## Crystals that contain aluminium: minimum direct gaps

The minimum direct gaps given here for 8 crystals that contain aluminium are computed values. They come from HSEsol calculations carried out with VASP. The geometries used here come from an earlier relaxation with r2SCAN. The mean atomic mass is derived from the formula of each crystal. It is not an output of the calculations.

| crystal | mean atomic mass (u) | minimum direct gap (eV) |
|---|---|---|
| ScAl2InO6 (Cm) | 31.0 | 4.366 |
| ScAl2InSe6 (Cm) | 68.8 | 1.858 |
| GaAlP2 (I-42d) | 39.7 | 2.186 |
| ScAl2GaN4 (Pm) | 28.1 | 4.615 |
| Y2ScAlO6 (P-6m2) | 34.6 | 4.806 |
| Lu2NbAlO7 (Cm) | 52.9 | 5.764 |
| Al2PN (P3m1) | 24.7 | 0.255 |
| ScAl2InS6 (Cm) | 40.6 | 2.518 |

Within this set, the mean atomic mass does not follow the minimum direct gap in any evident way. 3 crystals in the table contain oxygen. Their mean minimum direct gap is 4.979 eV. The remaining crystals average 2.286 eV.